## Calculated formation energy and minimum direct gap of crystals of three elements

I have now computed formation energy and minimum direct gap for 11 crystals of three elements with PBE, running CP2K, and the results are collected in the following table. Mean atomic masses follow from the formulas alone. They are not output of the calculations.

```
crystal,structure,formation energy (eV/atom),minimum direct gap (eV),mean atomic mass (u)
NaSbN2,R-3m,0.27,1.21,43.19
Si6GeC7,R3m,-0.17,3.26,23.23
Al2GaSb3,P3m1,-0.17,0.39,81.49
HfZnP2,R3m,-0.47,1.57,76.45
Pb4Se3S,P4/mmm,-0.56,0.40,137.22
Y2TeSe2,I-4m2,-1.53,0.69,92.67
BAsO4,I-4,-1.55,4.82,24.95
ZnSiO3,R-3,-2.10,3.73,28.29
Li3TaO4,Pmn2_1,-2.54,5.36,33.22
NaLuO2,I4_1/amd,-2.78,3.86,57.49
MgHfO3,R-3,-3.20,5.20,50.16
```

The formation energy ranges from -3.20 eV/atom for MgHfO3 to 0.27 eV/atom for NaSbN2. On the whole, a smaller minimum direct gap is mostly found in the crystals whose formation energy is higher.

The trend fails for Si6GeC7 and Y2TeSe2. Si6GeC7 leads in formation energy, -0.17 eV/atom to -1.53 eV/atom, and yet its minimum direct gap of 3.26 eV is larger than the 0.69 eV of Y2TeSe2. Although Y2TeSe2 (-1.53 eV/atom) and BAsO4 (-1.55 eV/atom) are nearly equal in formation energy, they differ clearly in minimum direct gap, with 0.69 eV and 4.82 eV respectively.